## Maximum atomic spin moment and ionisation energy of sheets that contain chromium

Below are 7 sheets that contain chromium. For each, the table gives maximum atomic spin moment and ionisation energy, calculated with HSE06 in VASP 6.6.1. The structures were relaxed beforehand with rev-vdW-DF2, a different method.

```
crystal          form  max. spin moment of an atom (μB)  ionisation energy (eV)
CrSiTe3      2 layers                              3.41                   5.346
CrPSe4       2 layers                              3.16                   5.931
CrBr3    single layer                              3.10                   7.505
CrSBr        2 layers                              3.10                   6.926
CrPS4    single layer                              3.05                   6.621
CrCl3        2 layers                              3.00                   8.386
CrClO        2 layers                              2.91                   7.549
```

- At the top of the range is CrCl3, with the highest ionisation energy: 8.386 eV. At the bottom is CrSiTe3, with 5.346 eV.
- As a rule, a higher ionisation energy goes with a smaller maximum atomic spin moment. Some crystals may not follow it.
- One exception is CrBr3 compared with CrPS4. The ionisation energy of CrBr3 is higher (7.505 eV against 6.621 eV). Its maximum atomic spin moment, 3.10 μB, is still larger than the 3.05 μB of CrPS4.